This section records the density and mean nearest-neighbour distance calculated for 14 crystals that contain gallium. All values came from revTPSS calculations carried out in VASP 6.6.1.

| crystal | density (g/cm³) | mean nearest-neighbour distance (Å) |
|---|---|---|
| LiMg2Ga (Heusler) | 2.9 | 2.8571 |
| MgGaB2C2 (Pmm2) | 3.6 | 1.8586 |
| GaAlAs2 (P3m1) | 4.5 | 2.4562 |
| GaF3 (R-3c) | 4.5 | 1.9071 |
| GaAlSb2 (P-4m2) | 4.9 | 2.6607 |
| Ga2SbP (R3m) | 5.0 | 2.4402 |
| GaAs (wurtzite) | 5.3 | 2.4520 |
| GaIn2Sb2P (I-4m2) | 5.3 | 2.6311 |
| GaInAs2 (P3m1) | 5.4 | 2.5097 |
| GaIn2As3 (P3m1) | 5.4 | 2.5499 |
| Ti3Ga (Cu3Au type) | 5.7 | 2.8051 |
| YGaIn2O6 (R3) | 6.5 | 2.0676 |
| GaIn2N3 (P3m1) | 6.6 | 2.0589 |
| Ga5Hg (P-6m2) | 8.1 | 2.8980 |

The mean nearest-neighbour distance and the density did not appear to be related in any clear way for these crystals. Of the crystals in the table, Ga5Hg had the largest mean nearest-neighbour distance, at 2.8980 Å, and MgGaB2C2 the smallest, at 1.8586 Å. The crystals LiMg2Ga and Ga5Hg had nearly the same mean nearest-neighbour distance (2.8571 Å and 2.8980 Å) but clearly different values of density (2.9 g/cm³ and 8.1 g/cm³).